Each row is one of 6 crystals that contain sulfur. The columns hold the density of states near the Fermi level and volume per atom. We calculated them in VASP with r2SCAN+D4.

```json
[
  {"crystal": "LuS", "structure": "rock salt", "DOS within 0.2 eV of the Fermi level (states/eV per atom)": 0.395, "volume per atom (Å³)": 18.99},
  {"crystal": "BiS2", "structure": "P6_3/mmc", "DOS within 0.2 eV of the Fermi level (states/eV per atom)": 0.851, "volume per atom (Å³)": 24.20},
  {"crystal": "CsSN", "structure": "Amm2", "DOS within 0.2 eV of the Fermi level (states/eV per atom)": 0.898, "volume per atom (Å³)": 25.60},
  {"crystal": "GaS", "structure": "rock salt", "DOS within 0.2 eV of the Fermi level (states/eV per atom)": 0.397, "volume per atom (Å³)": 17.48},
  {"crystal": "Mg2Cd2TeS3", "structure": "Pmmm", "DOS within 0.2 eV of the Fermi level (states/eV per atom)": 0.056, "volume per atom (Å³)": 21.05},
  {"crystal": "LaS", "structure": "rock salt", "DOS within 0.2 eV of the Fermi level (states/eV per atom)": 0.546, "volume per atom (Å³)": 25.21}
]
```

Compare the volume per atom with the density of states near the Fermi level. On the whole, a larger volume per atom comes with a higher density of states near the Fermi level. Compare Mg2Cd2TeS3 with GaS. The volume per atom is 21.05 Å³ for Mg2Cd2TeS3 and 17.48 Å³ for GaS. By the tendency, you would expect the opposite of what we find: the density of states near the Fermi level of Mg2Cd2TeS3 is lower, 0.056 states/eV per atom against 0.397 states/eV per atom. The largest volume per atom belongs to CsSN (25.60 Å³). The smallest volume per atom belongs to GaS (17.48 Å³).